The table lists density of states near the Fermi level and work function for 17 films that contain gallium, calculated with PBE in CP2K 2026.2. The crystal structures were relaxed beforehand with PBEsol.

| crystal | crystal structure | film | DOS within 0.2 eV of the Fermi level (states/eV per atom) | work function (eV) |
|---|---|---|---|---|
| AlGaIrRu(110) | P4mm | 8.5 Å | 0.7 | 4.9 |
| MnGa2Ni4Re(100) | – | 8 Å, Re at the surface | 1.0 | 4.9 |
| Ga5Pt6Ge(110) | – | 10 Å, Ge at the surface | 0.4 | 4.8 |
| Al2GaPt3(110) | – | 13 Å, Ga at the surface | 0.4 | 4.8 |
| GaPt(110) | P2_13 | 10.4 Å | 0.4 | 4.7 |
| Nb2GaRh(110) | Pmmm | 4.6 Å | 1.1 | 4.6 |
| Ga2Pt(110) | antifluorite | 6.3 Å | 0.6 | 4.5 |
| GaCuPtAs(11-20) | P3m1 | 3.8 Å | 0.5 | 4.5 |
| GaIn3Pt2(111) | – | 15 Å, Ga at the surface | 0.4 | 4.3 |
| Ga5W2(100) | P4/mbm | 4.5 Å | 0.4 | 4.3 |
| VGaC2(11-20) | P3m1 | 8.4 Å | 0.4 | 4.2 |
| Ti2GaSeS2(100) | C2 | 3.5 Å | 0.7 | 4.1 |
| Ga4In(100) | P4/nbm | 8.6 Å | 0.3 | 4.0 |
| La2MnAl3Ga3(111) | – | 10 Å, Al at the surface | 0.6 | 4.0 |
| Ti2Ga(10-10) | P6_3/mmc | 11.6 Å | 1.5 | 3.9 |
| Zr2GaBi(010) | Amm2 | 5.9 Å | 1.1 | 3.8 |
| Li2GaIr(110) | F-43m | 8.4 Å | 0.4 | 3.7 |

Averaged over the 6 crystals that contain platinum, the work function is 4.6 eV. For the rest it is 4.2 eV. The density of states near the Fermi level varies without clear regard to the work function.